Work function and mean nearest-neighbour distance of films with (110) faces

The calculations cover 10 films with (110) faces. They were run with PBEsol in GPAW 26.7.0. The table collects the resulting work function and mean nearest-neighbour distance.

```
crystal	crystal structure	film	work function (eV)	mean nearest-neighbour distance (Å)
Ca(110)	fcc	9.6 Å	2.874	3.813
K5Zn2Hg8(110)	–	11 Å, Zn at the surface	2.829	3.030
YRh(110)	CsCl type	7.2 Å	3.741	2.863
In2Au(110)	antifluorite	6.9 Å	4.259	2.818
In3Ni2Au(110)	–	8 Å, Ni at the surface	4.412	2.754
LuYAgOs(110)	F-43m	4.8 Å	3.285	2.740
Si2Sn(110)	I4/mmm	4.7 Å	4.272	2.611
AlIr(110)	CsCl type	6.3 Å	5.103	2.556
Co2NiGe(110)	Heusler	4.0 Å	4.791	2.386
CoPtSiGe(110)	P4mm	7.0 Å	4.957	2.349
```

Look at the work function and the mean nearest-neighbour distance side by side. Where the work function is larger, the mean nearest-neighbour distance is mostly smaller. In2Au(110) and LuYAgOs(110) do not fit the tendency. In2Au(110) has a larger work function (4.259 eV, against 3.285 eV for LuYAgOs(110)). Its mean nearest-neighbour distance is larger all the same (2.818 Å, against 2.740 Å).

The range of the mean nearest-neighbour distance runs from 2.349 Å for CoPtSiGe(110) to 3.813 Å for Ca(110). The work function of Ca(110) is 2.874 eV, and that of K5Zn2Hg8(110) is 2.829 eV. These are close. The mean nearest-neighbour distance is not: 3.813 Å for Ca(110), 3.030 Å for K5Zn2Hg8(110).